Table: formation energy, elastic constant C11, bulk modulus and shear modulus of crystals that contain nitrogen

The table below lists 14 crystals that contain nitrogen with their formation energy, elastic constant C11, bulk modulus and shear modulus. All values were calculated with MACE-MPA-0 in MACE.

```
crystal       structure  formation energy (eV/atom)  C11 (GPa)  bulk modulus (GPa)  shear modulus (GPa)
Al4Ga4As3PN4        R3m                     −0.3628      125.0                86.3                   33
Ca3AlN3          P4/mmm                     −0.8288      154.9                73.7                   41
MgGa2N2            R-3m                     −0.4463      178.2                84.6                   45
MgSiN2              R3m                     −0.8811      251.0               141.1                   62
ZrTaNb2N4          R-3m                     −1.1455      419.9               316.1                   73
Sc2N           I4_1/amd                     −1.3064      207.5               113.3                   79
ZrTi2N2O           I4mm                     −1.9494      382.1               251.2                   86
TiNb4N5          I4/mmm                     −1.1282      424.9               283.4                  107
Y2ScAlN4           R-3m                     −1.5389      338.1               185.8                  112
ScAlGaN3           P3m1                     −1.0418      428.3               225.1                  113
AlN                Pa-3                     −1.0914      358.5               172.7                  115
TiVN             P4/nmm                     −1.2073      374.4               212.5                  119
Zr4HfN5            I4/m                     −1.7623      464.7               255.5                  128
Si5CN8             R-3m                     −0.3740      623.8               294.8                  166
```

Crystals with a higher bulk modulus mostly have a higher elastic constant C11 as well. ZrTaNb2N4 and Zr4HfN5 go against this tendency. With a bulk modulus of 316.1 GPa, ZrTaNb2N4 is above Zr4HfN5 (255.5 GPa), while the elastic constant C11 of ZrTaNb2N4, 419.9 GPa, is lower than that of Zr4HfN5, 464.7 GPa.